### Calculated mean nearest-neighbour distance, surface energy and band gap across films with (110) faces that contain oxygen

The mean nearest-neighbour distance, surface energy and band gap of 6 films with (110) faces that contain oxygen fill the table below. None of these numbers is measured. Quantum ESPRESSO computes them all with PBE.

```
crystal        crystal structure    film  mean nearest-neighbour distance (Å)  surface energy (J/m²)  band gap (eV)
MgO(110)               rock salt   9.0 Å                               2.0477                   2.16           2.03
Mg3Zn2O5(110)             I4/mmm   8.6 Å                               2.1212                   0.75           2.09
ZnO(110)               rock salt   7.7 Å                               2.0836                   1.41           0.00
CaO(110)               rock salt   5.1 Å                               2.3426                   1.62           1.37
ZrHfO4(110)               I4_1/a   7.2 Å                               2.0230                   0.92           3.64
TiO2(110)                 rutile  13.1 Å                               1.8749                   0.34           2.10
```

The mean nearest-neighbour distance ranges from 1.8749 Å for TiO2(110) up to 2.3426 Å for CaO(110). Sort the crystals by mean nearest-neighbour distance, and their band gaps mostly run the other way. Compare Mg3Zn2O5(110) with MgO(110). The mean nearest-neighbour distance is larger for Mg3Zn2O5(110), 2.1212 Å against 2.0477 Å, and still the band gap of Mg3Zn2O5(110) is larger: 2.09 eV against 2.03 eV.